**Computed band gaps of crystals of space group P2**

Here we have 7 crystals of space group P2. Their band gaps were computed with PBE0, using VASP 6.6.1. The geometries come from an earlier relaxation with r2SCAN. The mean atomic mass in the table is not a calculated result: it follows directly from the chemical formula.

| crystal | mean atomic mass (u) | band gap (eV) |
|---|---|---|
| GaCuW2O8 | 52.4 | 2.254 |
| Zr2HfTiO8 | 44.7 | 5.314 |
| HfSi2SnO8 | 40.1 | 6.164 |
| ZrHfSi2O8 | 37.8 | 6.159 |
| HfTiSi2O8 | 34.2 | 4.979 |
| TiSiGeO6 | 27.2 | 6.766 |
| TiSiO4 | 23.3 | 6.492 |

For most of these crystals, a higher mean atomic mass goes along with a smaller band gap. The tendency does not hold for HfSi2SnO8 compared with HfTiSi2O8. Although the mean atomic mass of HfSi2SnO8 is higher, at 40.1 u against 34.2 u, its band gap of 6.164 eV is larger than the 4.979 eV of HfTiSi2O8. For the band gap, the extremes are TiSiGeO6 (6.766 eV) and GaCuW2O8 (2.254 eV).